### Net spin moments per atom of crystals of three elements

This table lists the net spin moments per atom of 7 crystals of three elements, calculated with TPSS in VASP 6.6.1. The crystal structures were relaxed beforehand with PBE. Mean atomic masses are included for reference. They follow from the formula of each crystal.

| crystal | structure | mean atomic mass (u) | net moment per atom (μB) |
|---|---|---|---|
| Ti3VO8 | Cm | 26.88 | 0.08 |
| CrFe3O6 | R3 | 31.55 | 0.20 |
| MnFeB2 | Pmn2_1 | 33.10 | 0.81 |
| VCo2Si | Heusler | 49.22 | 0.75 |
| VAlSb | P3_112 | 66.56 | 0.19 |
| HfFe6Ge6 | P6/mmm | 73.03 | 0.90 |
| CoPdPt | P3m1 | 120.14 | 0.87 |

Values of the net spin moment per atom lie between 0.08 μB, for Ti3VO8, and 0.90 μB, for HfFe6Ge6. The net spin moment per atom and the mean atomic mass broadly increase together: where the net spin moment per atom is larger, the mean atomic mass is usually higher. The tendency does not hold for MnFeB2 and VAlSb. Although the net spin moment per atom of MnFeB2 is larger (0.81 μB compared with 0.19 μB), its mean atomic mass, 33.10 u, is lower than that of VAlSb, 66.56 u. Averaged over the 3 crystals that contain vanadium, the net spin moment per atom is 0.34 μB, while the remaining crystals average 0.70 μB.